The table below lists the band gaps of 10 crystals that contain thallium, as calculated with RPBE in GPAW. Structural relaxation was carried out in advance with PBE, not with the method used for the values reported here. The mean atomic mass is not a calculated result. It follows directly from the chemical formula.

| crystal | structure | band gap (eV) | mean atomic mass (u) |
|---|---|---|---|
| Tl3ICl2 | P-6m2 | 2.23 | 135.2 |
| LiTi4TlO8 | F-43m | 0.00 | 37.9 |
| LiTlSnP2 | P-4m2 | 0.00 | 78.4 |
| LiTlSnSb2 | P-4m2 | 0.00 | 114.7 |
| Tl3BiSbCl9 | P3m1 | 2.64 | 90.2 |
| InTl4AgH8 | Cmmm | 0.00 | 74.9 |
| LiTlSnAs2 | P-4m2 | 0.00 | 96.0 |
| TlAsF6 | R-3 | 4.58 | 49.2 |
| V2Tl4O7 | P-3m1 | 2.55 | 79.3 |
| Tl9Sb2AsS9 | P3m1 | 1.61 | 116.5 |

Despite closely similar values of mean atomic mass (78.4 u for LiTlSnP2, 79.3 u for V2Tl4O7), the band gap is 0.00 eV for LiTlSnP2 and 2.55 eV for V2Tl4O7. The values of band gap do not follow those of mean atomic mass in any recognizable pattern here. A mean band gap of 0.00 eV is obtained for the 4 crystals that contain lithium, against 2.27 eV for all others.